Computed with HSE06@PBE (GPAW): electron affinity and ionisation energy for 10 films that contain phosphorus. All structures had been relaxed with PBE before these runs.

| crystal | crystal structure | film | electron affinity (eV) | ionisation energy (eV) |
|---|---|---|---|---|
| Al2AsP(11-20) | P3m1 | 5.9 Å | 4.203 | 6.00 |
| AlGa2InP4(010) | Cm | 9.9 Å | 3.682 | 5.88 |
| GaInAsP(100) | Pmn2_1 | 8.3 Å | 3.716 | 5.54 |
| AlGa4P5(100) | Imm2 | 7.8 Å | 3.878 | 5.91 |
| InP(110) | – | 13 Å, P at the surface | 3.994 | 5.57 |
| GaAlP2(11-20) | P3m1 | 5.8 Å | 4.325 | 6.18 |
| SrCd2P2(0001) | – | 15 Å, Cd at the surface | 3.241 | 4.62 |
| LiP5(100) | Pna2_1 | 15.7 Å | 3.462 | 4.90 |
| GaP(110) | – | 12 Å, P at the surface | 3.900 | 5.76 |
| K2Pb2SbP(11-20) | P3m1 | 4.4 Å | 2.613 | 3.87 |

Crystals with a larger electron affinity mostly have a higher ionisation energy too. One exception is InP(110). Its electron affinity is larger than that of AlGa2InP4(010) (3.994 eV vs 3.682 eV), but its ionisation energy is lower (5.57 eV vs 5.88 eV).

At 4.325 eV, the electron affinity of GaAlP2(11-20) is the largest here. The electron affinity of K2Pb2SbP(11-20), 2.613 eV, is the smallest. Averaged over the 4 crystals that contain aluminium, the electron affinity is 4.022 eV, against 3.488 eV for the rest.